# Mean nearest-neighbour distance, formation energy and density of crystals that contain strontium

Calculated values of mean nearest-neighbour distance, formation energy and density are given for 19 crystals that contain strontium. The calculations used SevenNet-l3i5 in SevenNet 0.13.0. Unlike the other columns, the mean atomic mass comes from the formula alone.

<table>
<tr><th>crystal</th><th>mean nearest-neighbour distance (Å)</th><th>mean atomic mass (u)</th><th>formation energy (eV/atom)</th><th>density (g/cm³)</th></tr>
<tr><td>BaSrZr2O6 (Fm-3m)</td><td>2.29</td><td>50</td><td>-3.2083</td><td>5.535</td></tr>
<tr><td>BaSrZrHfO6 (P4/nmm)</td><td>2.26</td><td>59</td><td>-3.2886</td><td>6.620</td></tr>
<tr><td>Ba3SrZr4O12 (Pm)</td><td>2.25</td><td>53</td><td>-3.2264</td><td>5.792</td></tr>
<tr><td>SrCaHfSnO6 (F-43m)</td><td>2.22</td><td>52</td><td>-2.7335</td><td>6.255</td></tr>
<tr><td>BaSrHfSnO6 (I-4)</td><td>2.22</td><td>62</td><td>-2.7994</td><td>7.171</td></tr>
<tr><td>SrCaHfNbO6 (F-43m)</td><td>2.21</td><td>50</td><td>-2.9652</td><td>5.977</td></tr>
<tr><td>Sr2ZrHfO6 (P4mm)</td><td>2.20</td><td>54</td><td>-3.2791</td><td>6.172</td></tr>
<tr><td>Sr2CaTa3O9 (P4/mmm)</td><td>2.19</td><td>60</td><td>-2.8296</td><td>7.505</td></tr>
<tr><td>BaSrTiSnO6 (P4/mmm)</td><td>2.17</td><td>49</td><td>-2.6449</td><td>6.006</td></tr>
<tr><td>Sr2HfRuO6 (I4/m)</td><td>2.14</td><td>55</td><td>-2.5825</td><td>6.918</td></tr>
<tr><td>BaSr2Ti3O9 (P4/mmm)</td><td>2.14</td><td>40</td><td>-3.1222</td><td>5.291</td></tr>
<tr><td>SrTiO3 (P4/mbm)</td><td>2.13</td><td>37</td><td>-3.1439</td><td>4.967</td></tr>
<tr><td>Sr2ZrTiO6 (Amm2)</td><td>2.08</td><td>41</td><td>-3.1590</td><td>4.926</td></tr>
<tr><td>SrTiBi2O6 (R32)</td><td>2.08</td><td>65</td><td>-1.8975</td><td>6.520</td></tr>
<tr><td>SrLi2TaNbO7 (Cmmm)</td><td>2.05</td><td>41</td><td>-2.7069</td><td>5.470</td></tr>
<tr><td>Sr2Nb2O7 (Cmc2_1)</td><td>2.04</td><td>43</td><td>-2.8575</td><td>4.935</td></tr>
<tr><td>SrNbAl2O6 (I-42m)</td><td>1.99</td><td>33</td><td>-2.6446</td><td>5.332</td></tr>
<tr><td>SrSO3 (P2_1/m)</td><td>1.76</td><td>34</td><td>-2.1745</td><td>3.745</td></tr>
<tr><td>SrGeH2O4 (I-42d)</td><td>1.46</td><td>28</td><td>-1.8395</td><td>4.010</td></tr>
</table>

The density of Sr2CaTa3O9 is the highest in the table, at 7.505 g/cm³, and that of SrSO3 the lowest, at 3.745 g/cm³. Where the density is higher, the mean atomic mass is mostly higher too. For SrNbAl2O6 and Sr2ZrTiO6 the order is different: SrNbAl2O6 has the higher density (5.332 g/cm³ versus 4.926 g/cm³), while its mean atomic mass (33 u) is lower than that of Sr2ZrTiO6 (41 u). Volume per atom explains it: 13.831 Å³ for Sr2ZrTiO6 against 10.291 Å³ for SrNbAl2O6. As density is mean atomic mass divided by that volume, this outweighs the heavier atoms of Sr2ZrTiO6. Averaged over the 6 crystals that contain hafnium, the density is 6.519 g/cm³. The remaining crystals average 5.387 g/cm³.